The table lists volume per atom, formation energy and minimum direct gap for 9 crystals that contain arsenic. All values were calculated with revPBE in SIESTA.

\begin{tabular}{lrrrr}
\hline
crystal & structure & volume per atom (Å³) & formation energy (eV/atom) & minimum direct gap (eV) \\
\hline
LaCuAsCl & R3m & 35.55 & -0.8650 & 2.0 \\
Al3As2P & Imm2 & 23.19 & -0.5499 & 1.7 \\
Al3Ga2As3P2 & R3m & 23.22 & -0.4805 & 1.0 \\
AlGa2AsP2 & Imm2 & 22.52 & -0.4577 & 1.4 \\
AlGa5As6 & Cm & 24.67 & -0.3886 & 0.3 \\
Al3SbAs2 & Imm2 & 26.32 & -0.3883 & 1.2 \\
Ga2InAsP2 & Imm2 & 24.54 & -0.3315 & 0.4 \\
Al3Sb2As & Imm2 & 28.41 & -0.2950 & 1.1 \\
CsCd4As3 & P4/mmm & 29.12 & -0.2947 & 0.3 \\
\hline
\end{tabular}

In most cases, the minimum direct gap is smaller when the formation energy is higher. This is a tendency, not a law. Take Al3Sb2As and AlGa5As6. Al3Sb2As has the higher formation energy, -0.2950 eV/atom against -0.3886 eV/atom. But its minimum direct gap is larger, 1.1 eV against 0.3 eV.